### Crystals that contain silicon: bulk modulus, volume per atom and Young's modulus

Listed: bulk modulus, volume per atom and Young's modulus of 14 crystals that contain silicon. All values were calculated with rigid-ion Morse in LAMMPS.

```
crystal         structure  bulk modulus (GPa)  volume per atom (Å³)  Young's modulus (GPa)
TiSiO4             Pmc2_1                23.4                 19.03                  63.09
CaLi2SiO4          P3_121                97.0                 11.12                  94.26
Li2Al2SiGe3O12         P1               112.7                 10.62                 133.74
MgZnSiO4             C2/m               115.7                 10.58                 130.01
Mg3NiSi2O8         Pmc2_1               126.0                 10.50                 161.39
MgZn3Si2Sn2O12         R3               156.6                 10.18                 177.93
Mg2ZrSiO6              R3               158.4                 10.53                 192.16
MgSiO3                R-3               189.5                  9.26                 202.87
SnSiO4              I-4m2               206.4                 11.08                 110.66
TiSi2SnO8           I-4m2               217.3                 10.46                 226.30
ZrSiGeSnO8            P-1               255.4                 10.54                 336.21
SiGe2SnO8            P2/m               271.0                  9.73                 344.94
SiGe2SnO8            C2/c               271.3                  9.72                 366.33
Si2GeSnO8             P-1               273.9                  9.45                 354.24
```

The volume per atom of TiSiO4, 19.03 Å³, is the largest volume per atom in the table. At the other end stands MgSiO3 with 9.26 Å³. Crystals with a larger volume per atom mostly have a lower Young's modulus. An exception is ZrSiGeSnO8: its volume per atom is larger than that of MgZn3Si2Sn2O12 (10.54 Å³ against 10.18 Å³), yet its Young's modulus is higher (336.21 GPa against 177.93 GPa). Li2Al2SiGe3O12 (volume per atom 10.62 Å³, Young's modulus 133.74 GPa) and ZrSiGeSnO8 (volume per atom 10.54 Å³, Young's modulus 336.21 GPa) match in the one property but not in the other.